Calculated minimum direct gap and surface energy for films that contain oxygen

For 13 films that contain oxygen, minimum direct gap and surface energy were calculated with WC in SIESTA. The table sums up what came out.

```
crystal       crystal structure    film  minimum direct gap (eV)  surface energy (J/m²)
CO2(001)               P4_12_12  12.7 Å                    5.437                   −0.2
LiAlO2(001)            P4_12_12   7.8 Å                    3.700                    1.9
YScO3(010)               P2_1/m   5.6 Å                    3.627                    1.5
PbCO3(010)                 Pnma  10.3 Å                    3.195                    0.5
YVO4(110)              I4_1/amd   7.5 Å                    2.685                    0.9
Ba2SnO4(001)             I4/mmm  13.4 Å                    2.554                    0.6
NbBO4(110)             I4_1/amd   4.4 Å                    2.468                    1.6
TiO2(100)                rutile   9.3 Å                    2.359                    0.9
BaO(001)              rock salt   8.2 Å                    2.203                    0.6
Sr2SnO4(110)               Cmce  10.4 Å                    2.117                    1.3
GeSnO4(100)                Cmmm  12.9 Å                    0.453                    1.2
LiCuO2(100)                C2/m   5.0 Å                    0.449                    0.4
Ag2O(111)                 Pn-3m  10.9 Å                    0.402                    0.7
```

For surface energy, the range runs from −0.2 J/m² for CO2(001) up to 1.9 J/m² for LiAlO2(001). There is no obvious pattern connecting minimum direct gap with surface energy in the table.